We calculated the band gap, electron affinity and ionisation energy of 6 sheets that contain nitrogen with PBEsol in SIESTA 5.4.2. The table collects the results.

```
crystal  band gap (eV)  electron affinity (eV)  ionisation energy (eV)
BN                4.51                    1.50                     6.0
HfBrN             1.99                    4.09                     6.1
ZrBrN             1.69                    4.66                     6.3
GeBrN             1.51                    4.85                     6.4
SnBrN             1.31                    4.92                     6.2
TiBrN             0.51                    5.68                     6.2
```

BN has the largest band gap in the table (4.51 eV), and TiBrN has the smallest band gap (0.51 eV). Ordered by band gap, the crystals stand in the reverse of their order by electron affinity, without exception.